Calculated basal-plane Drude plasma energy and mean nearest-neighbour distance of crystals of space group I4/mmm that contain niobium

Each of the 11 crystals of space group I4/mmm that contain niobium in the table was calculated with r2SCAN using the unnamed plane-wave code, and the columns give their basal-plane Drude plasma energy and mean nearest-neighbour distance.

| crystal | basal-plane Drude plasma energy (eV) | mean nearest-neighbour distance (Å) |
|---|---|---|
| Ta2NbC3 | 8.13 | 2.2148 |
| Ti2NbCN2 | 7.37 | 2.1285 |
| ZrNb2CN2 | 8.25 | 2.2024 |
| Nb3CN2 | 9.31 | 2.1639 |
| Nb2W | 7.96 | 2.7902 |
| NbPd2 | 4.20 | 2.7491 |
| NbPd3 | 4.93 | 2.7587 |
| Nb2Mo3 | 7.42 | 2.7489 |
| Nb2CuRu | 5.82 | 2.7603 |
| TaNb2 | 8.50 | 2.8516 |
| NbRe2 | 8.12 | 2.7351 |

Knowing the mean nearest-neighbour distance of a crystal in this table tells us little about its basal-plane Drude plasma energy. The largest mean nearest-neighbour distance in the table belongs to TaNb2 (2.8516 Å), the smallest to Ti2NbCN2 (2.1285 Å).